# Distance to the site's neighbours and maximum gap near the Fermi level of phosphorus-doped crystals from calculation

The table below lists 7 phosphorus-doped crystals together with their distance to the site's neighbours and maximum gap near the Fermi level, all of which were calculated with rev-vdW-DF2 in CP2K.

| crystal | crystal structure | defect | mean distance to neighbours (Å) | max. gap near the Fermi level (eV) |
|---|---|---|---|---|
| WMoS4 | P-6m2 | P-doped, −1% biaxial strain in the (0001) plane, cell of 24 atoms | 2.41 | 0.72 |
| PbS | rock salt | P-doped, cell of 32 atoms | 2.97 | 0.25 |
| Pb3TeSeS | P3m1 | P-doped, cell of 24 atoms | 3.03 | 0.33 |
| Pb3SeS2 | I4/mmm | P-doped, cell of 30 atoms | 2.95 | 0.43 |
| W2TeS3 | Pmn2_1 | P-doped, cell of 24 atoms | 2.44 | 0.58 |
| MoSeS | P6_3mc | P-doped, +1.5% biaxial strain in the (0001) plane, cell of 24 atoms | 2.42 | 0.42 |
| Ru2BiAsO6 | R3 | P-doped, cell of 40 atoms | 1.76 | 0.64 |

P-doped Pb3TeSeS stands out with a distance to the site's neighbours of 3.03 Å, the largest in the table, while the distance to the site's neighbours of P-doped Ru2BiAsO6, at 1.76 Å, is the smallest. Crystals with a larger distance to the site's neighbours tend to have a smaller maximum gap near the Fermi level, although this is a tendency rather than a strict rule. A counterexample is provided by P-doped WMoS4, whose distance to the site's neighbours of 2.41 Å is larger than the 1.76 Å of P-doped Ru2BiAsO6, while its maximum gap near the Fermi level (0.72 eV) is nevertheless larger than the 0.64 eV of P-doped Ru2BiAsO6. Although P-doped WMoS4 and P-doped MoSeS hardly differ in distance to the site's neighbours (2.41 Å and 2.42 Å), they are clearly apart in maximum gap near the Fermi level, the values being 0.72 eV for P-doped WMoS4 and 0.42 eV for P-doped MoSeS.